Below, the mean nearest-neighbour distance, net spin moment per atom and density are listed for 7 crystals that contain barium. These values were obtained from calculations with PBEsol in Quantum ESPRESSO. The mean atomic mass is listed for reference. It follows from the formula and is not a result of the calculations.

| crystal | structure | mean nearest-neighbour distance (Å) | mean atomic mass (u) | net moment per atom (μB) | density (g/cm³) |
|---|---|---|---|---|---|
| Ba2MgReO6 | Fm-3m | 2.123 | 58 | 0.07 | 7.4 |
| Ba2CoMoO6 | Fm-3m | 2.126 | 53 | 0.30 | 6.8 |
| Ba2LaRuO6 | P-1 | 2.149 | 61 | 0.30 | 6.6 |
| Ba2MnCdO4 | P4/mmm | 2.217 | 63 | 0.00 | 6.2 |
| BaFeF4 | Cmc2_1 | 2.124 | 45 | 0.67 | 5.0 |
| Ba2NiB6O12 | R-3 | 1.518 | 28 | 0.10 | 4.2 |
| Ba2NiI2Cl4 | I4/mmm | 2.573 | 81 | 0.22 | 3.9 |

Of all crystals listed, Ba2NiI2Cl4 has the largest mean nearest-neighbour distance, at 2.573 Å, and Ba2NiB6O12 the smallest, at 1.518 Å. The mean nearest-neighbour distance and the mean atomic mass broadly rise together: the crystals with a larger mean nearest-neighbour distance mostly have a higher mean atomic mass. This does not hold for Ba2CoMoO6 and Ba2MgReO6. The mean nearest-neighbour distance of Ba2CoMoO6 is larger (2.126 Å against 2.123 Å), but its mean atomic mass is lower, at 53 u against 58 u.